# Computed phonon-limited resistivity at 300 K and Young's modulus in crystals of space group Fm-3m

Calculations with PBEsol, performed in the unnamed code, provide the phonon-limited resistivity at 300 K and Young's modulus of the 15 crystals of space group Fm-3m gathered in the following table.

```
crystal	resistivity from phonons at 300 K (μΩ cm)	Young's modulus (GPa)
AlIr7	8.80	521.3
LiPt7	9.59	254.8
Ba2HfTaO6	15.46	242.4
Ba2ZrTaO6	15.01	237.4
AlPt7	14.49	212.7
Cu7Pd	2.42	171.4
AlPd7	14.46	168.7
GaCu7	3.64	164.2
InPd7	13.71	150.2
Nb3W	9.38	128.9
CuAg7	2.19	111.8
AlAg7	4.60	110.0
Y6Al2C	71.62	109.8
Y6Al2O	40.87	104.6
CuAu7	3.67	77.7
```

In terms of Young's modulus, the table spans from CuAu7, at 77.7 GPa, up to AlIr7, at 521.3 GPa. For these crystals, the phonon-limited resistivity at 300 K and the Young's modulus appear to vary independently of one another.